We calculated the density, band gap and mean nearest-neighbour distance of 13 crystals that contain oxygen. The method was WC, and the program was Quantum ESPRESSO. The results fill the table below.

```
crystal	structure	density (g/cm³)	band gap (eV)	mean nearest-neighbour distance (Å)
TlHO2	Pa-3	9.3	0.0	1.482
CoPdO2	R-3m	8.1	0.0	1.914
CoO	P4_2/mmc	6.7	0.0	1.857
La2O3	P-3m1	6.7	3.8	2.423
InHO2	Pa-3	6.5	1.6	1.456
AlInO3	cubic perovskite	6.3	0.0	1.993
LaYAl2O6	I-42m	6.0	3.6	1.998
MgCd3Cu2O6	P31m	5.9	0.0	2.008
AlInO2	I4mm	4.8	2.3	1.984
ZnAl2O4	spinel	4.6	3.9	1.925
Rb2O	antifluorite	4.1	1.5	2.899
SiO2	P6_222	2.4	5.6	1.617
SiO2	Ama2	2.2	5.8	1.622
```

There is a clear trend. A higher density tends to come with a smaller band gap. A few crystals may break it. La2O3 and MgCd3Cu2O6 go against the trend. The density is 6.7 g/cm³ for La2O3 and 5.9 g/cm³ for MgCd3Cu2O6. But the band gap is 3.8 eV for La2O3 and 0.0 eV for MgCd3Cu2O6, so it is larger for La2O3. LaYAl2O6 and MgCd3Cu2O6 have nearly the same density, 6.0 g/cm³ and 5.9 g/cm³. Their band gap differs clearly, though: 3.6 eV against 0.0 eV. TlHO2 has the highest density in the table, at 9.3 g/cm³. SiO2 (Ama2) has the lowest, at 2.2 g/cm³.

Measured band gaps are usually larger than those from WC.